## Calculated effective hole mass, minimum direct gap and effective electron mass of crystals that contain cadmium

I calculated effective hole mass, minimum direct gap and effective electron mass for 15 crystals that contain cadmium with GLLB-SC, using GPAW. The results are collected in the table below. All structures used here had first been relaxed with PBE. Calculations of this kind say nothing about whether each of these crystals can be made, and some exist only on paper.

| crystal | structure | hole mass (mₑ) | minimum direct gap (eV) | electron mass (mₑ) |
|---|---|---|---|---|
| CdPbSeS | P3m1 | 1.01 | 2.30 | 0.31 |
| CdSnTeSe | Pmm2 | 0.50 | 1.37 | 0.31 |
| CdPbTe2 | R3m | 0.56 | 2.06 | 0.23 |
| MgZnCd2S4 | I-4 | 0.51 | 3.32 | 0.23 |
| ZnCdPb6Se8 | P2/m | 0.26 | 1.11 | 0.17 |
| BaCd2P2 | P-3m1 | 0.22 | 1.47 | 0.16 |
| MgZnCd2Se4 | I-4 | 0.35 | 2.28 | 0.15 |
| Ga2CdTe4 | I-4 | 0.26 | 1.76 | 0.13 |
| CaZnCdTe3 | P3m1 | 0.48 | 1.53 | 0.13 |
| MgZnCd2Te4 | I-4 | 0.28 | 2.03 | 0.12 |
| Zn3Cd3TeSe3S2 | P31m | 0.34 | 1.74 | 0.12 |
| Cd3HgSe2S2 | Pm | 0.24 | 0.97 | 0.09 |
| Zn2Cd4Te3Se3 | Cm | 0.23 | 1.09 | 0.09 |
| ZnCdTe2 | R3m | 0.19 | 1.19 | 0.08 |
| ZnCdHgTe3 | Imm2 | 0.09 | 0.51 | 0.04 |

I find the largest effective hole mass for CdPbSeS (1.01 mₑ) and the smallest for ZnCdHgTe3 (0.09 mₑ). As a rule, the effective electron mass is larger where the effective hole mass is larger, though not in every case. An exception is MgZnCd2Te4: its effective hole mass (0.28 mₑ) is larger than that of BaCd2P2 (0.22 mₑ), yet its effective electron mass (0.12 mₑ) is smaller than that of BaCd2P2 (0.16 mₑ). Among the entries, 3 crystals contain lead. Their mean effective hole mass comes to 0.61 mₑ, while the remaining crystals give 0.31 mₑ. The series MgZnCd2S4 0.51 mₑ, MgZnCd2Se4 0.35 mₑ, MgZnCd2Te4 0.28 mₑ shows the effective hole mass falling at each step down the group.